The table lists volume per atom and density for 7 crystals that contain arsenic. All values were calculated with LDA in VASP 6.6.1.

```
crystal	structure	volume per atom (Å³)	density (g/cm³)
B6AsP2N3	P31m	8.8	3.8
AsSe	P-3m1	21.4	6.0
Cs2YAsSe	P-6m2	39.6	4.3
AlGa2AsP4	P-4m2	20.8	3.6
K2NiAs2	Cmcm	24.3	3.9
Cs4Mg2SbAsI2	Cm	41.6	4.1
Cu3AuAs2	P-4m2	14.7	10.1
```

Of all entries, Cs4Mg2SbAsI2 has the largest volume per atom (41.6 Å³) and B6AsP2N3 the smallest (8.8 Å³). No consistent trend links the volume per atom to the density across these crystals. The density follows from the mean atomic mass over the volume per atom, multiplied by 1.6605 to obtain g/cm³ when u and Å³ are used.